For 15 point defects in crystals that contain magnesium, outward shift of the neighbours, maximum gap near the Fermi level and maximum shift of a host atom were calculated with r2SCAN using the unnamed plane-wave code. The results are listed below.

| crystal | crystal structure | defect | mean outward shift of neighbours (Å) | max. gap near the Fermi level (eV) | max. shift of a host atom (Å) |
|---|---|---|---|---|---|
| Mg4Zn3O7 | C2/m | O vacancy (site 4 of 4), cell of 55 atoms | -0.057 | 2.490 | 0.438 |
| MgCdS2 | P3m1 | S vacancy (next to 1 Cd and 3 Mg), cell of 35 atoms | -0.207 | 2.296 | 0.848 |
| MgCdSeS | Pmm2 | Mg-on-Cd antisite, cell of 32 atoms | -0.078 | 2.275 | 0.079 |
| Mg2Al3InO8 | Cm | O vacancy (site 6 of 8), cell of 55 atoms | 0.026 | 2.256 | 0.650 |
| Mg5Cd2O7 | C2/m | O vacancy (site 3 of 4), cell of 41 atoms | -0.015 | 2.111 | 0.697 |
| MgZnCd2TeS3 | Pm | S vacancy (next to 1 Cd, 2 Mg and 1 Zn), cell of 31 atoms | -0.263 | 1.993 | 0.694 |
| Mg2Cd3Se4S | Imm2 | Cd vacancy (next to 1 S and 3 Se), cell of 29 atoms | -0.069 | 1.678 | 0.126 |
| MgZn3O4 | P3m1 | Zn-on-Mg antisite, cell of 32 atoms | 0.013 | 1.596 | 0.021 |
| Mg2SiSnN4 | Pc | N vacancy (site 1 of 4), cell of 31 atoms | 0.101 | 1.167 | 0.188 |
| Na4Mg4Sb3P | Cm | Na vacancy (site 4 of 4), cell of 47 atoms | -0.058 | 1.026 | 0.287 |
| MgZnCdTe3 | P3m1 | Cd-on-Te antisite (next to 3 Mg and 1 Zn), cell of 24 atoms | 0.088 | 1.020 | 0.132 |
| MgZn6Te7 | R3m | Te-on-Zn antisite (site 6 of 6), cell of 42 atoms | 0.318 | 1.015 | 0.481 |
| MgZnCdO3 | P3m1 | Mg-on-Zn antisite (site 2 of 2), cell of 36 atoms | -0.006 | 0.888 | 0.022 |
| Mg3Pb4Se4S3 | R3m | Pb vacancy (site 1 of 4), cell of 41 atoms | 0.075 | 0.887 | 0.156 |
| Mg4Hg2Te3Se3 | P3m1 | Te-on-Se antisite (site 1 of 3), cell of 48 atoms | 0.122 | 0.207 | 0.277 |

Outward shift of the neighbours is largest for the Te-on-Zn antisite in MgZn6Te7 (0.318 Å) and smallest for the S vacancy in MgZnCd2TeS3 (-0.263 Å). Maximum gap near the Fermi level generally runs against outward shift of the neighbours: crystals whose outward shift of the neighbours is larger mostly have a smaller maximum gap near the Fermi level. An exception: the O vacancy in Mg4Zn3O7 has an outward shift of the neighbours of -0.057 Å against -0.263 Å for the S vacancy in MgZnCd2TeS3, so the larger value, but a maximum gap near the Fermi level of 2.490 eV against 1.993 eV, which is larger. Averaged over the 5 crystals that contain sulfur, outward shift of the neighbours is -0.108 Å. Over the other crystals it is 0.053 Å. The O vacancy in Mg4Zn3O7 (outward shift of the neighbours -0.057 Å, maximum gap near the Fermi level 2.490 eV) and the Na vacancy in Na4Mg4Sb3P (outward shift of the neighbours -0.058 Å, maximum gap near the Fermi level 1.026 eV) match closely in outward shift of the neighbours but not in maximum gap near the Fermi level.